Crystals with the wurtzite structure, calculated lattice parameter c and mean nearest-neighbour distance

Below are lattice parameter c and mean nearest-neighbour distance of 12 crystals with the wurtzite structure. All values were calculated with AM05 in VASP.

| crystal | c (Å) | mean nearest-neighbour distance (Å) |
|---|---|---|
| AlN | 4.98 | 1.891 |
| CuO | 5.35 | 1.900 |
| CdO | 5.72 | 2.198 |
| SiGe | 6.44 | 2.394 |
| ZnSe | 6.56 | 2.449 |
| CdS | 6.74 | 2.533 |
| ZnTe | 7.07 | 2.637 |
| InAs | 7.07 | 2.640 |
| CdSe | 7.05 | 2.646 |
| AlSb | 7.17 | 2.673 |
| CdTe | 7.55 | 2.823 |
| HgTe | 7.58 | 2.833 |

A larger mean nearest-neighbour distance generally goes with a larger lattice parameter c here, though not in every case. CdSe and ZnTe go against this: CdSe has the larger mean nearest-neighbour distance (2.646 Å against 2.637 Å) but the smaller lattice parameter c (7.05 Å against 7.07 Å).